### Calculated c-axis product of resistivity and mean free path and electron mean free path at 300 K of crystals that contain hafnium

This table collects calculated c-axis product of resistivity and mean free path and electron mean free path at 300 K for 8 crystals that contain hafnium, obtained with PBEsol as implemented in the unnamed code.

```
crystal          c-axis product of resistivity and mean free path (×10⁻¹⁶ Ω m²)  electron mean free path at 300 K (nm)
HfTiC2 (R-3m)                                                              22.1                                     20
HfCd3 (I4/mmm)                                                             10.2                                      4
Hf2Al (I4/mcm)                                                              8.7                                      3
HfTaCN (R3m)                                                               13.0                                      5
ZrHfC2 (P4/mmm)                                                            29.1                                     22
Hf2Ge (I4/mcm)                                                             10.2                                      9
Hf2PC (R-3m)                                                               28.0                                      7
Hf2Pd (I4/mmm)                                                             12.3                                      9
```

Crystals with a larger c-axis product of resistivity and mean free path mostly have a longer electron mean free path at 300 K as well. Compared with Hf2Ge, HfTaCN has the larger c-axis product of resistivity and mean free path (13.0 ×10⁻¹⁶ Ω m² against 10.2 ×10⁻¹⁶ Ω m²), but its electron mean free path at 300 K, 5 nm, is shorter than the 9 nm of Hf2Ge. The 4 crystals that contain carbon have a mean electron mean free path at 300 K of 14 nm, while the others average 6 nm. At 22 nm, the electron mean free path at 300 K of ZrHfC2 is the longest in the table, while Hf2Al has the shortest, 3 nm.